For 11 crystals that contain phosphorus, the effective hole mass, effective electron mass and band gap were calculated with GLLB-SC, using GPAW. The results are gathered in the table below. Before these calculations, the structures had been relaxed with another method, PBE.

| crystal | hole mass (mₑ) | electron mass (mₑ) | band gap (eV) |
|---|---|---|---|
| Cd4PTe2Br (Pmm2) | 0.4 | 0.109 | 0.89 |
| Ga5SbP4 (Imm2) | 0.3 | 0.093 | 1.00 |
| BaPI (Cc) | 1.6 | 0.198 | 1.07 |
| AlGa3As3P (Amm2) | 0.2 | 0.079 | 1.36 |
| Ga2B3P2N3 (Cm) | 0.4 | 0.439 | 1.85 |
| AlIn2P3 (I-4m2) | 0.3 | 0.137 | 2.21 |
| GaAlP2 (Pmc2_1) | 0.4 | 0.324 | 2.38 |
| Al4AsP3 (Amm2) | 0.4 | 0.320 | 2.42 |
| MgGeP2 (I-42d) | 0.3 | 0.460 | 2.51 |
| MgSiP2 (I-42d) | 0.4 | 0.368 | 2.53 |
| InPS4 (I-4) | 1.0 | 0.477 | 4.04 |

There is a tendency in the table for the band gap to be larger where the effective electron mass is larger. Ga2B3P2N3 and Al4AsP3 are one example that goes against this tendency. Ga2B3P2N3 has the larger effective electron mass (0.439 mₑ against 0.320 mₑ), but its band gap is smaller: 1.85 eV against 2.42 eV. The band gap ranges from 0.89 eV for Cd4PTe2Br to 4.04 eV for InPS4.

Whether all of these crystals can be made is a question that calculations of this kind leave open, and some of them exist only on paper.